### Calculated effective electron mass, formation energy and band gap, crystals that contain rubidium

Below: effective electron mass, formation energy and band gap for 20 crystals that contain rubidium, as calculated with PBE in GPAW 26.7.0.

```
crystal	structure	electron mass (mₑ)	formation energy (eV/atom)	band gap (eV)
RbKIn2B2P4H2O18	P1	0.635	-2.0592	4.08
CsRbAu6S4	Cm	0.363	-0.3348	1.43
RbNaSe	Cmcm	0.235	-0.9260	1.24
RbKSn2I6	P4/mmm	0.092	-0.9865	0.43
Rb2CdSnI6	P4/m	0.488	-1.0455	0.96
Rb5CuSe3	P-62m	0.228	-0.8356	0.37
CsRbMg2I6	P-6m2	0.591	-1.3894	3.10
RbLiS2	P3m1	0.506	-0.7819	1.18
CsRbMg2Br6	P-6m2	0.323	-1.7415	3.93
Rb2Sn2O3	R-3m	0.330	-1.4205	1.23
CsRb3I2Br2	I4/mmm	0.379	-1.7296	3.84
Rb2Pd3Te4	Fddd	0.574	-0.6505	0.52
RbGeIBr2	P4/mmm	0.088	-1.0805	0.43
RbAgCl2	P-3m1	0.379	-1.1574	2.52
Rb2SrSnBr6	P2_1/c	0.326	-1.7014	1.73
CsRbSnBrCl5	Imm2	0.575	-1.5219	2.23
Cs2RbSn3I9	P-3m1	0.094	-1.0647	0.44
RbNaAu6S4	Cm	0.347	-0.2715	1.04
RbKAu6S4	Cm	0.371	-0.3185	1.29
Rb3NaMg4F12	Im-3m	0.503	-3.2101	6.69
```

Of the crystals in the table, RbNaAu6S4 had the highest formation energy (-0.2715 eV/atom) and Rb3NaMg4F12 the lowest formation energy (-3.2101 eV/atom). The table showed a tendency for the band gap to be smaller in crystals whose formation energy was higher. One case ran the other way: RbKAu6S4, with the higher formation energy (-0.3185 eV/atom against -1.0805 eV/atom for RbGeIBr2), had a band gap of 1.29 eV, larger than the 0.43 eV of RbGeIBr2. For CsRbAu6S4 and Cs2RbSn3I9 the tendency did not hold either. The formation energy was -0.3348 eV/atom for CsRbAu6S4 and -1.0647 eV/atom for Cs2RbSn3I9, so the formation energy of CsRbAu6S4 was higher. The band gap was 1.43 eV for CsRbAu6S4 and 0.44 eV for Cs2RbSn3I9, so the band gap of CsRbAu6S4 was larger. Averaged over the 3 crystals that contain gold, the formation energy was -0.3083 eV/atom, against -1.3707 eV/atom for the rest.